The values in this table are calculated density and Fermi velocity for 13 crystals that contain carbon, obtained with r2SCAN+SOC as implemented in the unnamed plane-wave code.

```
crystal  structure  density (g/cm³)  mean Fermi velocity (×10⁵ m/s)
TaNbCN         R3m            11.29                            8.07
Ta2GaC         R3m            13.05                            5.23
ZrHfCN         R3m             9.98                            8.77
LaC2        I4/mmm             5.27                            7.48
TiTaC         P3m1             9.95                            2.90
ZrTaC2        R-3m            10.27                            7.62
ZrNbCN         R3m             7.43                            6.70
TaNbC2        R-3m            11.06                            7.63
ZrC2        P6/mmm             6.49                            8.55
ZrNbC2        R-3m             7.16                            6.57
GaMo2C         R3m             8.65                            4.75
TaMoC2         R3m             9.38                            3.82
HfTaC2        R-3m            13.60                            7.78
```

The density and the Fermi velocity show no clear relation in this table. ZrHfCN and TiTaC have nearly the same density, 9.98 g/cm³ and 9.95 g/cm³, but clearly different Fermi velocities, 8.77 ×10⁵ m/s and 2.90 ×10⁵ m/s. The 7 crystals that contain tantalum have a mean density of 11.23 g/cm³, the others one of 7.50 g/cm³.